Calculated band gaps of crystals that contain indium

Given below are band gaps of 8 crystals that contain indium, as calculated with PBE using ABINIT. The mean atomic mass is given by the chemical formula alone and was not calculated.

```json
[
  {"crystal": "AlInCu2O4 (P2/m)", "band gap (eV)": 0.9, "mean atomic mass (u)": 41.6},
  {"crystal": "AlGa3In2N6 (Pm)", "band gap (eV)": 0.6, "mean atomic mass (u)": 45.8},
  {"crystal": "ScIn5N6 (Cm)", "band gap (eV)": 0.4, "mean atomic mass (u)": 58.6},
  {"crystal": "In2B2SbAs2P (C2)", "band gap (eV)": 0.2, "mean atomic mass (u)": 69.2},
  {"crystal": "ZrIn2S2N2 (P-6m2)", "band gap (eV)": 0.0, "mean atomic mass (u)": 59.0},
  {"crystal": "In2AuSn2 (C2/m)", "band gap (eV)": 0.0, "mean atomic mass (u)": 132.8},
  {"crystal": "GaInBi2 (P3m1)", "band gap (eV)": 0.0, "mean atomic mass (u)": 150.6},
  {"crystal": "InBSb2 (P3m1)", "band gap (eV)": 0.0, "mean atomic mass (u)": 92.3}
]
```

- A tendency is seen: as the mean atomic mass rises, the band gap mostly falls.
- Against this trend, the band gap of In2B2SbAs2P (0.2 eV) is larger than that of ZrIn2S2N2 (0.0 eV), even though the mean atomic mass of In2B2SbAs2P (69.2 u) is higher than that of ZrIn2S2N2 (59.0 u).
- For ScIn5N6 and ZrIn2S2N2, the mean atomic mass is nearly identical (58.6 u, 59.0 u), while the band gap is clearly different (0.4 eV, 0.0 eV).